For 8 films with (001) faces, we report the electron affinity, ionisation energy and band gap as obtained from calculations with PBEsol+D3(BJ), run in GPAW. The crystal structures used here had already been relaxed with r2SCAN before these calculations were run.

| crystal | crystal structure | film | electron affinity (eV) | ionisation energy (eV) | band gap (eV) |
|---|---|---|---|---|---|
| NaMgF3(001) | Pnma | 8.0 Å | 2.1 | 7.980 | 5.9 |
| CsBaI3(001) | Pnma | 10.1 Å | 1.9 | 5.548 | 3.7 |
| CaI2(001) | Pnnm | 13.7 Å | 2.3 | 5.964 | 3.6 |
| Al2O3(001) | C2/m | 10.9 Å | 3.7 | 6.595 | 2.9 |
| Cs3HF2(001) | Immm | 12.8 Å | 0.7 | 3.191 | 2.5 |
| NaIO4(001) | I4_1/a | 11.7 Å | 5.8 | 8.180 | 2.4 |
| LiH(001) | rock salt | 22.1 Å | 1.7 | 3.855 | 2.1 |
| AlGaInN3(001) | P2_1 | 9.8 Å | 4.5 | 6.115 | 1.6 |

The electron affinities and ionisation energies in the table broadly rise together, so that a crystal with a larger electron affinity usually also has a higher ionisation energy. Set against NaMgF3(001), AlGaInN3(001) breaks the pattern: with 4.5 eV its electron affinity is larger than the 2.1 eV of NaMgF3(001), but with 6.115 eV its ionisation energy is lower than the 7.980 eV of NaMgF3(001).